### Table of density and mean nearest-neighbour distance for crystals that contain cadmium

This table holds calculated density and mean nearest-neighbour distance for 10 crystals that contain cadmium. The method is PBE, and the program is VASP 6.6.1. The column with the mean atomic mass needs no calculation. The formula fixes it.

| crystal | structure | density (g/cm³) | mean atomic mass (u) | mean nearest-neighbour distance (Å) |
|---|---|---|---|---|
| CdPbTe2 | P3m1 | 5.7 | 144 | 2.9393 |
| CdPbTeSe | Pmm2 | 5.7 | 132 | 2.8287 |
| Cd5Te2Se3 | Imm2 | 5.4 | 105 | 2.7192 |
| Cd3TeSeS | Imm2 | 5.2 | 96 | 2.6727 |
| Cd4Hg2TeS5 | P3m1 | 5.6 | 95 | 2.5956 |
| Cd5Hg3SeS7 | R3m | 5.7 | 92 | 2.5852 |
| Cd2PCl | P3m1 | 4.1 | 73 | 2.5674 |
| ZnCd5S6 | P31m | 4.5 | 68 | 2.4807 |
| Zn3Cd5SeS7 | R3m | 4.5 | 66 | 2.4619 |
| Cd2NF | P-3m1 | 7.0 | 64 | 2.4214 |

Whether we sort by mean atomic mass or by mean nearest-neighbour distance, we get the same sequence of crystals. The mean nearest-neighbour distance ranges from 2.4214 Å for Cd2NF up to 2.9393 Å for CdPbTe2.